## Computed values of outward shift of the neighbours, gap between filled and empty levels and defect formation energy for point defects in crystals that contain rubidium

For 8 point defects in crystals that contain rubidium, the outward shift of the neighbours, gap between filled and empty levels and defect formation energy given below were calculated with PBEsol, using VASP.

| crystal | crystal structure | defect | mean outward shift of neighbours (Å) | gap between filled and empty levels (eV) | defect formation energy (eV) |
|---|---|---|---|---|---|
| Rb2SnCl6 | Fm-3m | Cl-on-Sn antisite, cell of 36 atoms | −0.002 | 0.487 | 7.203 |
| RbHf2GaO6 | P4/mmm | Ga-on-Hf antisite, cell of 30 atoms | −0.037 | 0.000 | 6.750 |
| Rb2PtCl6 | Fm-3m | Pt vacancy, cell of 35 atoms | −0.077 | 0.686 | 5.456 |
| RbMnSb | P4/nmm | Sb vacancy, −1.5% biaxial strain in the (001) plane, cell of 23 atoms | −0.249 | 0.000 | 3.299 |
| RbZn4As3 | P4/mmm | Rb vacancy, cell of 31 atoms | −0.007 | 0.000 | 2.000 |
| Rb2Ca2SbAs | P4mm | As-on-Sb antisite, +1.5% biaxial strain in the (001) plane, cell of 24 atoms | −0.072 | 1.283 | −0.124 |
| Cs2RbI3 | I4/mmm | Cs-on-Rb antisite, cell of 30 atoms | 0.086 | 3.853 | −0.146 |
| Cs3Rb2I3Br2 | I4/mmm | Br-on-I antisite (next to 2 Cs and 4 Rb), cell of 30 atoms | −0.088 | 3.658 | −0.375 |

The Cl-on-Sn antisite in Rb2SnCl6 has the highest defect formation energy in the table, 7.203 eV. The lowest value, −0.375 eV, belongs to the Br-on-I antisite in Cs3Rb2I3Br2. In general, the gap between filled and empty levels is smaller where the defect formation energy is higher. Contrary to this tendency, the gap between filled and empty levels of the Cl-on-Sn antisite in Rb2SnCl6 (0.487 eV) is larger than that of the Sb vacancy in RbMnSb (0.000 eV), even though the defect formation energy of the Cl-on-Sn antisite in Rb2SnCl6 (7.203 eV) is higher than that of the Sb vacancy in RbMnSb (3.299 eV). Energies are for neutral defects. Atoms removed from or added to the crystal are taken from or returned to the pure elements.